# Table of minimum direct gaps for crystals that contain tin

Listed below are the calculated minimum direct gaps of 13 crystals that contain tin. The calculations were done with PBEsol in GPAW. All structures were taken from an earlier relaxation with LDA. The mean atomic mass is given for reference. It depends only on the formula and was not computed.

| crystal | minimum direct gap (eV) | mean atomic mass (u) |
|---|---|---|
| Li8SnO6 (P6_3cm) | 2.6 | 18.01 |
| SnO2 (fluorite) | 1.8 | 50.24 |
| Sr2ZrSnS2O4 (I4/m) | 3.1 | 51.33 |
| Ba2TiSnO6 (P4mm) | 3.2 | 53.72 |
| Ba2TiSnO6 (Fm-3m) | 3.2 | 53.72 |
| WSnO5 (I4mm) | 2.4 | 54.65 |
| Sr2HfSnO6 (I4/m) | 4.5 | 56.84 |
| Zr2SnPbO6 (Pmm2) | 1.6 | 60.44 |
| BaSnO3 (cubic perovskite) | 1.6 | 60.81 |
| SrHf2SnO6 (Amm2) | 3.4 | 65.93 |
| TiSnPb2O6 (I4/m) | 2.3 | 67.70 |
| BaSn2PbO6 (P4/mmm) | 2.2 | 67.79 |
| SnPbBi2O6 (R3) | 2.3 | 83.99 |

The minimum direct gap does not follow the mean atomic mass in any obvious way here. The mean minimum direct gap is 3.7 eV for the 3 crystals that contain strontium and 2.3 eV for all other entries.